For each of 11 crystals that contain gold, the table gives the formation energy, density and mean nearest-neighbour distance as calculated with rev-vdW-DF2 in CP2K 2026.2.

| crystal | structure | formation energy (eV/atom) | density (g/cm³) | mean nearest-neighbour distance (Å) |
|---|---|---|---|---|
| Nb6AlAu | Pm-3 | −0.1553 | 9.178 | 2.6742 |
| Au2ICl | P4mm | −0.0282 | 8.844 | 2.8459 |
| Au2Ge2Te5 | P-3m1 | −0.1063 | 8.178 | 2.9312 |
| LiAuSb | P-43m | −0.1505 | 7.891 | 2.8126 |
| AuBiSe2 | P3m1 | 0.0270 | 7.823 | 2.7414 |
| In2AuSn2Sb | R3m | −0.0105 | 7.465 | 2.9841 |
| AuBiTe2 | P3m1 | 0.0983 | 7.333 | 2.8688 |
| AuBS2 | I-42d | −0.1693 | 7.044 | 2.0926 |
| GaAuTe2 | I-42d | −0.2251 | 6.936 | 2.7129 |
| Li2Au | R3m | −0.2417 | 6.886 | 2.7149 |
| AlAuTe2 | I-42d | −0.3024 | 6.463 | 2.6893 |

In2AuSn2Sb has the largest mean nearest-neighbour distance (2.9841 Å), while AuBS2 has the smallest mean nearest-neighbour distance (2.0926 Å). Where the mean nearest-neighbour distance is larger, the formation energy is mostly higher too.

For Au2Ge2Te5 and AuBiSe2 the order is different: Au2Ge2Te5 has the larger mean nearest-neighbour distance (2.9312 Å versus 2.7414 Å), while its formation energy (−0.1063 eV/atom) is lower than that of AuBiSe2 (0.0270 eV/atom). A further exception is Li2Au against Nb6AlAu. Li2Au has the larger mean nearest-neighbour distance (2.7149 Å against 2.6742 Å), yet its formation energy, at −0.2417 eV/atom, is lower than the −0.1553 eV/atom of Nb6AlAu. AuBiSe2 (2.7414 Å) and GaAuTe2 (2.7129 Å) differ little in mean nearest-neighbour distance. Their formation energy, however, is 0.0270 eV/atom and −0.2251 eV/atom respectively.